This table gives calculated values of the surface energy and mean nearest-neighbour distance for 12 films that contain silicon. All values come from LDA calculations run in GPAW.

```
crystal         crystal structure    film  surface energy (J/m²)  mean nearest-neighbour distance (Å)
BaSi2(11-20)               P6/mmm   6.1 Å                   0.68                                 2.72
Si2Ge5C(11-20)               P3m1   9.4 Å                   0.95                                 2.19
Si3Ge2C(100)                I-4m2   3.6 Å                   0.99                                 2.07
Si4GeC(010)                  Imm2   7.3 Å                   1.41                                 2.13
NiPdSiGe(010)              Pmn2_1   5.5 Å                   1.69                                 2.32
CaHfSi2(010)                 Amm2   6.0 Å                   1.77                                 2.59
NbSiC2(10-10)              P6_3mc   8.2 Å                   1.82                                 1.89
TiSi2(001)                   Cmcm   8.8 Å                   1.93                                 2.45
TaSiGe(010)                  Fdd2   4.4 Å                   2.06                                 2.53
SiGeN2O(010)                   Cc   5.6 Å                   2.08                                 1.67
ZrTiSi2(010)               Pmc2_1  15.3 Å                   2.64                                 2.50
TiMoSi4(110)                 F222   6.0 Å                   2.72                                 2.43
```

With 2.72 J/m², the surface energy of TiMoSi4(110) is the highest in this table. The surface energy of BaSi2(11-20), 0.68 J/m², is the lowest. In this table, the surface energy and the mean nearest-neighbour distance show no clear relation.